In this example, 10 crystals of space group R32 that contain oxygen are compared. Their band gap on the k-point mesh and volume per atom were calculated with PBE+U, using VASP 6.6.1. Gaps under 0.1 eV are given as zero.

```json
[
  {"crystal": "DyV3B4O12", "gap on the k-point mesh (eV)": 2.09, "volume per atom (Å³)": 10.39},
  {"crystal": "SrFe2Bi2O7", "gap on the k-point mesh (eV)": 3.21, "volume per atom (Å³)": 18.54},
  {"crystal": "YCo3B4O12", "gap on the k-point mesh (eV)": 1.98, "volume per atom (Å³)": 9.23},
  {"crystal": "Sr6FeCo3O12", "gap on the k-point mesh (eV)": 1.62, "volume per atom (Å³)": 12.87},
  {"crystal": "Ca7FePt2O12", "gap on the k-point mesh (eV)": 2.35, "volume per atom (Å³)": 12.87},
  {"crystal": "ScMn3B4O12", "gap on the k-point mesh (eV)": 0.00, "volume per atom (Å³)": 10.14},
  {"crystal": "Ba6Cr5O15", "gap on the k-point mesh (eV)": 0.48, "volume per atom (Å³)": 15.12},
  {"crystal": "ErFe3B4O12", "gap on the k-point mesh (eV)": 2.48, "volume per atom (Å³)": 10.18},
  {"crystal": "GdAl3B4O12", "gap on the k-point mesh (eV)": 5.32, "volume per atom (Å³)": 9.33},
  {"crystal": "Mg6CrNi3O12", "gap on the k-point mesh (eV)": 0.00, "volume per atom (Å³)": 10.40}
]
```

If the band gap on the k-point mesh and the volume per atom of the crystals are compared, no clear pattern is found.